For 13 crystals that contain zinc, the volume per atom and formation energy were calculated with PBEsol+D3 using GPAW, and the results are collected in the following table. The mean atomic mass given in the table is not a calculated result but follows directly from the chemical formula.

| crystal | structure | mean atomic mass (u) | volume per atom (Å³) | formation energy (eV/atom) |
|---|---|---|---|---|
| ZnGeN2 | R-3m | 42 | 9.3 | -0.027 |
| ZnSnAs2 | I-42d | 83 | 24.3 | -0.157 |
| ZnBeSn2As4 | I-42m | 76 | 22.9 | -0.161 |
| ZnHgSe2 | Cm | 106 | 24.6 | -0.394 |
| Zn3Te2Se | I-4m2 | 88 | 25.2 | -0.438 |
| KZnP | P6_3/mmc | 45 | 23.3 | -0.459 |
| Zn3Al3SbAs2Se3 | Cm | 65 | 23.0 | -0.488 |
| ZnIn2S4 | spinel | 60 | 20.6 | -0.765 |
| MgZn2Se3 | P3m1 | 65 | 22.9 | -0.823 |
| MgZn2S3 | P3m1 | 42 | 19.8 | -1.070 |
| Mg3ZnSe2S2 | Cmm2 | 45 | 22.8 | -1.187 |
| Mg3ZnS4 | P-43m | 33 | 21.2 | -1.323 |
| CsZnCl3 | cubic perovskite | 61 | 24.1 | -1.641 |

Sorting the crystals by mean atomic mass reveals a general tendency for the volume per atom to be larger where the mean atomic mass is higher. The trend does not hold for every pair. For ZnBeSn2As4 the mean atomic mass is 76 u, higher than the 61 u of CsZnCl3, but the volume per atom of ZnBeSn2As4 is 22.9 Å³, which is smaller than the 24.1 Å³ found for CsZnCl3. The volume per atom ranges from 9.3 Å³ for ZnGeN2 to 25.2 Å³ for Zn3Te2Se.